For 6 point defects in crystals that contain selenium, maximum atomic spin moment and maximum gap near the Fermi level were calculated with r2SCAN+rVV10 using VASP. The results are given below.

```
crystal     crystal structure                      defect  max. spin moment of an atom (μB)  max. gap near the Fermi level (eV)
WMo2Te4Se2               P3m1   P-doped, cell of 63 atoms                              0.18                               0.275
GeSe                     Pnma                    6.25% Nb                              1.86                               0.353
Al2Se3                     Cc                    16.7% Sb                              0.32                               0.427
Ge4Se3S                    Pm   B-doped, cell of 32 atoms                              0.33                               0.463
InSe                    P-6m2  Re-doped, cell of 32 atoms                              2.73                               0.523
HfSe2               CdI2 type  Re-doped, cell of 54 atoms                              2.31                               0.622
```

Crystals with a larger maximum atomic spin moment mostly have a larger maximum gap near the Fermi level as well. GeSe with 6.25% Nb and Al2Se3 with 16.7% Sb deviate from this tendency. GeSe with 6.25% Nb has the larger maximum atomic spin moment of the two (1.86 μB against 0.32 μB), yet its maximum gap near the Fermi level is smaller than that of Al2Se3 with 16.7% Sb (0.353 eV against 0.427 eV). Maximum gap near the Fermi level ranges from 0.275 eV for P-doped WMo2Te4Se2 to 0.622 eV for Re-doped HfSe2.